## Crystals with the bcc structure: elastic constant C12, elastic constant C11 and lattice parameter a

Calculations with PET-MAD-S 1.6 in UPET gave the elastic constant C12, elastic constant C11 and lattice parameter a of the 10 crystals with the bcc structure in this table.

```
crystal  C12 (GPa)  C11 (GPa)  a (Å)
Pd           181.9      157.8  3.111
Nb            88.7      142.6  3.316
Au           124.8      107.0  3.291
Ag            83.9       75.5  3.274
Bi            53.5       61.9  3.957
Zr            81.2       55.3  3.592
Tl            26.3       29.3  3.938
In            37.7       28.3  3.753
K              3.2        3.7  5.322
Rb             2.6        2.6  5.722
```

Crystals with a higher elastic constant C11 mostly have a higher elastic constant C12. Nb breaks this tendency: its elastic constant C11 is higher than that of Au (142.6 GPa against 107.0 GPa), yet its elastic constant C12 is lower (88.7 GPa against 124.8 GPa). The highest elastic constant C12 belongs to Pd, at 181.9 GPa, and the lowest elastic constant C12 to Rb, at 2.6 GPa.